This table holds calculated band gaps for 10 crystals that contain barium. The method is optB88-vdW, the program CP2K. All structures had first been relaxed, using r2SCAN. Unlike the other columns, the mean atomic mass comes from the formula alone.

| crystal | mean atomic mass (u) | band gap (eV) |
|---|---|---|
| BaPt4Si4 (I4/m) | 114.4 | 0.0 |
| Ba2YInSe5 (Cmc2_1) | 97.0 | 1.2 |
| Cs2Ba2Br3Cl3 (Pmm2) | 88.7 | 4.0 |
| Ba2ZnN2 (I4/mmm) | 73.6 | 0.5 |
| BaCu2O2 (I4_1/amd) | 59.3 | 1.3 |
| Ba2ZrTiO6 (P4/mmm) | 51.0 | 2.2 |
| BaSrZr2O6 (P4/mmm) | 50.3 | 3.2 |
| BaTeF6 (Fdd2) | 47.4 | 5.2 |
| Ba3P2O8 (R-3m) | 46.3 | 5.4 |
| BaTiSi3O9 (P-6c2) | 29.5 | 3.2 |

A larger band gap tends to go with a lower mean atomic mass. One exception is Cs2Ba2Br3Cl3. Its band gap is larger than that of Ba2ZrTiO6, 4.0 eV against 2.2 eV, but its mean atomic mass is higher, 88.7 u against 51.0 u. The band gap is largest for Ba3P2O8 and smallest for BaPt4Si4, at 5.4 eV and 0.0 eV.